### Computed values of mean nearest-neighbour distance and refractive index for crystals that contain strontium

Listed below are 18 crystals that contain strontium with their mean nearest-neighbour distance and refractive index. The values were calculated in Quantum ESPRESSO at the PBEsol level.

| crystal | mean nearest-neighbour distance (Å) | long-wavelength refractive index |
|---|---|---|
| SrMg2As2 (P-3m1) | 2.769 | 2.989 |
| SrCuTeF (P4/nmm) | 2.563 | 2.692 |
| SrCaTi2O6 (I-42m) | 2.057 | 2.512 |
| BaSrTi2O6 (Amm2) | 2.077 | 2.488 |
| NaSrP (half-Heusler) | 3.021 | 2.471 |
| SrNb2O6 (P4/mmm) | 2.044 | 2.465 |
| Sr4TeS3 (Pm-3m) | 3.079 | 2.291 |
| Sr2ZrTiO6 (P4mm) | 2.072 | 2.264 |
| SrC2 (P-1) | 1.758 | 1.931 |
| Cs2SrV4O12 (P4/mmm) | 1.890 | 1.824 |
| SrBrF (P4/nmm) | 2.725 | 1.823 |
| SrZnF4 (P4/mmm) | 2.276 | 1.610 |
| SrCdF4 (P4/nmm) | 2.396 | 1.604 |
| Sr2ClF3 (Pn-3m) | 2.665 | 1.577 |
| SrCl2 (I4_1/amd) | 2.863 | 1.560 |
| SrCa3F8 (Pm-3m) | 2.373 | 1.519 |
| SrCaF4 (P4/nmm) | 2.407 | 1.517 |
| SrCaF4 (R-3m) | 2.375 | 1.517 |

Sorting the crystals by mean nearest-neighbour distance did not bring the refractive indices into any clear order. A pair with nearly equal mean nearest-neighbour distance was SrMg2As2, at 2.769 Å, and SrBrF, at 2.725 Å. The refractive index was 2.989 for the first and 1.823 for the second. The 8 crystals that contain fluorine had a mean refractive index of 1.732, the others one of 2.280.